Calculated gap between filled and empty levels, maximum atomic spin moment and maximum shift of a host atom for point defects in crystals that contain oxygen

Below are the calculated gap between filled and empty levels, maximum atomic spin moment and maximum shift of a host atom of 10 point defects in crystals that contain oxygen. The calculations used PBEsol as implemented in VASP.

\begin{tabular}{lrrrrr}
\hline
crystal & crystal structure & defect & gap between filled and empty levels (eV) & max. spin moment of an atom (μB) & max. shift of a host atom (Å) \\
\hline
Zn2Al3GaO8 & Cm & Zn vacancy (site 1 of 2), cell of 27 atoms & 0.000 & 0.406 & 0.128 \\
MgGa2O4 & Imma & Mg vacancy, cell of 27 atoms & 0.000 & 0.307 & 0.131 \\
Mg2GeO4 & Imma & Mg vacancy (site 1 of 3), cell of 27 atoms & 0.000 & 0.257 & 0.184 \\
NaAl3H6Se2O14 & R-3m & H vacancy, cell of 25 atoms & 0.551 & 0.591 & 0.206 \\
Mg4ZrTiO8 & C2/m & Mg vacancy (4-fold site), cell of 27 atoms & 0.000 & 0.701 & 0.231 \\
MgCr2O4 & I4\_1/amd & Cr vacancy, cell of 27 atoms & 0.000 & 2.648 & 0.257 \\
SrAu2O4 & I4\_1/a & Au vacancy, cell of 27 atoms & 0.000 & 0.396 & 0.266 \\
TiCd2SnO6 & R3 & Ti vacancy, cell of 39 atoms & 0.000 & 0.405 & 0.272 \\
KLaO2 & R-3m & La vacancy, cell of 27 atoms & 0.000 & 0.222 & 0.421 \\
MnGeO3 & R-3 & Ge vacancy, cell of 39 atoms & 0.419 & 4.375 & 0.425 \\
\hline
\end{tabular}

The maximum shift of a host atom and the gap between filled and empty levels vary largely independently of one another across the table. Of all the entries, the Ge vacancy in MnGeO3 reaches the largest maximum shift of a host atom and the Zn vacancy in Zn2Al3GaO8 the smallest, with 0.425 Å and 0.128 Å respectively.